**Calculated change in volume per atom and distance to the site's neighbours for point defects in crystals that contain actinium**

Here are 7 point defects in crystals that contain actinium. For each I give the change in volume per atom and distance to the site's neighbours as I calculated them at the PET-OMat-S level with UPET 0.3.1.

| crystal | crystal structure | defect | change in volume (%) | mean distance to neighbours (Å) |
|---|---|---|---|---|
| Ac4LiHgGe2 | R-3m | Zn-doped, cell of 32 atoms | -0.83 | 3.327 |
| AcBa3 | P6_3/mmc | Sr-doped, cell of 24 atoms | -0.65 | 4.293 |
| Ac2ZnPb | Heusler | Sr-doped, cell of 32 atoms | 0.10 | 3.530 |
| Ac3In | P6_3/mmc | Ba-doped, cell of 24 atoms | 1.02 | 3.876 |
| AcCl3 | P6_3/m | 16.7% Sr | 1.13 | 3.092 |
| AcN | wurtzite | 5.56% Si | 2.72 | 2.958 |
| Ac | fcc | 6.25% Cs | 3.46 | 4.154 |

The spread in distance to the site's neighbours is set by Sr-doped AcBa3, at 4.293 Å, and AcN with 5.56% Si, at 2.958 Å. There is no pattern I can make out linking distance to the site's neighbours to change in volume per atom for these crystals.